## Elastic constant C12, effective electron mass and volume per atom of crystals that contain gallium

What this table holds is the elastic constant C12, effective electron mass and volume per atom of 19 crystals that contain gallium. None of it is measured: every value comes from PBEsol calculations run in the unnamed code.

| crystal | C12 (GPa) | electron mass (mₑ) | volume per atom (Å³) |
|---|---|---|---|
| AlGa2InO6 (R3) | 167 | 0.24 | 10.131 |
| YGaIn2O6 (P-6m2) | 163 | 0.21 | 13.073 |
| GaN (zinc blende) | 147 | 0.16 | 11.376 |
| ScGaO3 (R3) | 137 | 0.47 | 11.014 |
| Sc3GaIn2N6 (P3m1) | 127 | 0.26 | 13.997 |
| AlGaIn2Cd2O8 (R3m) | 122 | 0.18 | 12.476 |
| LuGaO3 (R3) | 122 | 0.33 | 11.877 |
| Ga3InN4 (P3m1) | 113 | 0.11 | 12.355 |
| TaGaO4 (I4_1/amd) | 111 | 1.47 | 11.017 |
| MgGaInS4 (R3m) | 64 | 0.20 | 21.387 |
| AlGa2In3P6 (P3m1) | 50 | 0.18 | 22.753 |
| Al2Ga4As3P3 (P3m1) | 50 | 0.18 | 21.428 |
| GaIn5P6 (P31m) | 50 | 0.06 | 24.412 |
| AlGaSbP (R3m) | 41 | 0.29 | 24.271 |
| Mg2GaAgTe4 (I-42m) | 36 | 0.12 | 31.569 |
| Ga3CuP2Se2 (P-4m2) | 34 | 0.07 | 20.772 |
| GaInHgTe4 (I-4) | 24 | 0.06 | 32.525 |
| KNaGa2Te4 (I422) | 18 | 0.22 | 29.331 |
| NbGaCl6 (R-3) | 4 | 0.58 | 26.165 |

If you sort by volume per atom, the elastic constants C12 tend to drop as you go, so a larger volume per atom mostly goes with a lower elastic constant C12. An exception is YGaIn2O6: its volume per atom is larger than that of TaGaO4 (13.073 Å³ against 11.017 Å³), yet its elastic constant C12 is higher (163 GPa against 111 GPa). The 6 crystals that contain oxygen have a mean elastic constant C12 of 137 GPa, while the others average 58 GPa.